Below are calculated effective hole mass, formation energy, mean nearest-neighbour distance and effective electron mass for 16 crystals that contain arsenic. Method: PBEsol, program: CP2K.

| crystal | hole mass (mₑ) | formation energy (eV/atom) | mean nearest-neighbour distance (Å) | electron mass (mₑ) |
|---|---|---|---|---|
| K4Ag2BiAs (Amm2) | 1.634 | -0.3275 | 3.0358 | 0.23 |
| SrCa2AsBr3 (P4/mmm) | 0.290 | -1.8458 | 2.9835 | 0.36 |
| Al2InSbAs2 (Cm) | 0.113 | -0.2301 | 2.5373 | 0.05 |
| Mg2GeSnAs4 (I-4) | 0.096 | -0.2074 | 2.5358 | 0.04 |
| Al2In2SbAsP2 (Pmm2) | 0.134 | -0.2637 | 2.5041 | 0.08 |
| Al10GaInAs12 (Amm2) | 0.200 | -0.3850 | 2.4785 | 0.15 |
| Al8In2Sb4AsP5 (Cm) | 0.272 | -0.2765 | 2.4711 | 0.36 |
| Al6SbAs3P2 (P3m1) | 0.272 | -0.3835 | 2.4535 | 0.19 |
| Ga7Sb3AsP3 (R3) | 0.083 | -0.2285 | 2.4401 | 0.03 |
| Zn2Si2SbAs3 (C2) | 0.102 | -0.0699 | 2.4338 | 0.06 |
| Al8In2As5P5 (Cm) | 0.402 | -0.4325 | 2.4261 | 0.34 |
| KGeAsO (R3m) | 0.922 | -0.2887 | 2.1176 | 0.33 |
| GaBAsP (R3m) | 0.209 | -0.1120 | 2.1002 | 0.30 |
| NbAsO4 (Cmmm) | 1.743 | -1.8906 | 2.0095 | 0.28 |
| Li2SbAsO6 (R-3) | 3.044 | -1.5256 | 1.9321 | 0.44 |
| SiSbAsO7 (P6_3) | 2.516 | -1.3650 | 1.7700 | 0.48 |

- The largest effective hole mass belongs to Li2SbAsO6 (3.044 mₑ), the smallest to Ga7Sb3AsP3 (0.083 mₑ).
- On the whole, effective electron mass goes up with effective hole mass: where the effective hole mass is larger, the effective electron mass tends to be larger too.
- Compare K4Ag2BiAs and Al8In2Sb4AsP5: K4Ag2BiAs has an effective hole mass of 1.634 mₑ and Al8In2Sb4AsP5 one of 0.272 mₑ, so K4Ag2BiAs has the larger effective hole mass. Its effective electron mass is smaller, though: 0.23 mₑ for K4Ag2BiAs, 0.36 mₑ for Al8In2Sb4AsP5.
- For the 4 crystals that contain oxygen, the effective hole mass averages 2.056 mₑ. The others average 0.317 mₑ.